Electronic permittivity, density and band gap for crystals that contain barium: calculated values

Here we have 11 crystals that contain barium. Their electronic permittivity, density and band gap were computed with r2SCAN+D3(BJ), using the unnamed plane-wave code.

| crystal | structure | electronic relative permittivity | density (g/cm³) | band gap (eV) |
|---|---|---|---|---|
| Ba2ZrPdO6 | Fm-3m | 6.38 | 6.932 | 1.50 |
| BaNaAgSnSe4 | C2 | 5.99 | 5.116 | 1.20 |
| BaCaW2S8 | I-4 | 5.83 | 4.267 | 1.43 |
| BaSrTe2 | P4/mmm | 5.38 | 4.946 | 2.02 |
| BaWS4 | I4_1/a | 5.29 | 4.412 | 1.75 |
| Ba2LaNbO6 | C2/m | 4.50 | 6.236 | 3.61 |
| Ba2LaTaO6 | C2/m | 4.32 | 7.144 | 4.14 |
| Ba3SrNb2O9 | P-3m1 | 4.26 | 5.935 | 3.46 |
| BaSr2O3 | Cmcm | 3.86 | 5.582 | 3.19 |
| BaSrCa2Nb2O9 | P-3m1 | 3.71 | 4.528 | 3.62 |
| BaTiF6 | R-3m | 2.55 | 4.394 | 5.05 |

Looking at the band gap, BaTiF6 sits at the top with 5.05 eV, while BaNaAgSnSe4 is at the bottom with 1.20 eV. There is a clear tendency in the table for a larger band gap to come with a lower electronic permittivity. Look at Ba2LaNbO6 and BaSr2O3 to see that the rule is not strict: Ba2LaNbO6 has a larger band gap (3.61 eV against 3.19 eV), but a higher electronic permittivity (4.50 against 3.86).